## Elastic constant C33, longitudinal speed of sound, bulk modulus and lattice parameter a for a set of crystals of space group I-42d

This table contains 7 crystals of space group I-42d together with their elastic constant C33, longitudinal speed of sound, bulk modulus and lattice parameter a, each calculated with PET-OMat-S+D3(BJ) as implemented in UPET 0.3.1.

```
crystal,C33 (GPa),longitudinal speed of sound (km/s),bulk modulus (GPa),a (Å)
Cd2TeS,55.4,3.451,46.9,6.20
MgPbP2,69.2,4.085,52.0,5.93
GaAuTe2,65.3,3.286,52.6,6.24
LiBS2,85.0,7.212,74.6,5.32
MgSiP2,76.3,7.176,76.5,5.72
Ti2GaPt2Sb,199.1,4.688,148.2,6.06
Hf2InPt2Sb,222.6,4.292,148.5,6.31
```

Among the listed crystals, the elastic constant C33 is highest for Hf2InPt2Sb (222.6 GPa) and lowest for Cd2TeS (55.4 GPa). The bulk modulus tends to increase with the elastic constant C33: crystals whose elastic constant C33 is higher mostly have a higher bulk modulus. Compared with GaAuTe2, MgPbP2 has a higher elastic constant C33 (69.2 GPa against 65.3 GPa) and nevertheless a lower bulk modulus (52.0 GPa against 52.6 GPa).